Young's modulus, formation energy and bulk modulus of crystals that contain iron, calculated values

The table lists the Young's modulus, formation energy and bulk modulus of 13 crystals that contain iron, calculated with MACE-MPA-0 in MACE.

| crystal | Young's modulus (GPa) | formation energy (eV/atom) | bulk modulus (GPa) |
|---|---|---|---|
| CrFe2B3 (Amm2) | 425.50 | -0.399 | 232.6 |
| FeCoNiW (Cmme) | 341.47 | -0.021 | 244.4 |
| FeCo (CsCl type) | 285.11 | -0.063 | 212.2 |
| FeNi3 (Cu3Au type) | 266.44 | -0.090 | 212.1 |
| Fe3RuW2 (Ama2) | 265.48 | 0.033 | 280.0 |
| Fe4Ni7Pt5 (P-4m2) | 246.21 | -0.178 | 213.8 |
| Fe2CoNi2 (Imm2) | 198.39 | -0.017 | 173.9 |
| FePdB (Cm) | 187.81 | -0.079 | 211.7 |
| MnFe2Pd3 (Pmmm) | 176.62 | -0.093 | 156.4 |
| MnFeCo (I4mm) | 160.83 | 0.024 | 93.8 |
| Fe3CoNi2Sn6 (Cmmm) | 144.32 | -0.086 | 110.0 |
| Ga2Fe (P4/mmm) | 110.48 | -0.135 | 91.4 |
| FeSiPb (Ima2) | 88.23 | 0.341 | 88.7 |

The Young's modulus and the formation energy of these crystals do not appear to be related in any systematic way. In terms of formation energy, FeSiPb (0.341 eV/atom) and CrFe2B3 (-0.399 eV/atom) mark the two ends of the range.